# Maximum atomic spin moment and Fermi velocity of crystals that contain silver

This table covers 8 crystals that contain silver. Its columns give the maximum atomic spin moment and Fermi velocity, computed with PBE using FLEUR MaX-R8.1. One point on the geometry. The structures come from an earlier relaxation with PBEsol. Keep in mind that the mean atomic mass is not computed. It is fixed by the formula.

| crystal | structure | max. spin moment of an atom (μB) | mean Fermi velocity (×10⁵ m/s) | mean atomic mass (u) |
|---|---|---|---|---|
| MnInAgPd | F-43m | 3.9 | 6.6 | 96 |
| TiAg | I4_1/amd | 1.1 | 2.7 | 78 |
| CoAg2 | CdI2 type | 1.8 | 4.0 | 92 |
| CoCuAg | P3m1 | 1.7 | 3.9 | 77 |
| TiCo2Ag | P4/mmm | 0.6 | 2.4 | 68 |
| FeAg | Cmmm | 2.8 | 3.9 | 82 |
| Co3Ag | P-6m2 | 1.7 | 2.9 | 71 |
| NiAg | R-3m | 0.3 | 3.2 | 83 |

In the table, MnInAgPd has the largest maximum atomic spin moment. That value is 3.9 μB. At the other end sits NiAg, with 0.3 μB. The maximum atomic spin moment and the Fermi velocity tend to move together. A larger maximum atomic spin moment usually comes with a higher Fermi velocity. There can be exceptions. Not every pair follows this. For TiAg, the maximum atomic spin moment is 1.1 μB, above the 0.3 μB of NiAg. But the Fermi velocity of TiAg is 2.7 ×10⁵ m/s, which is lower than the 3.2 ×10⁵ m/s of NiAg.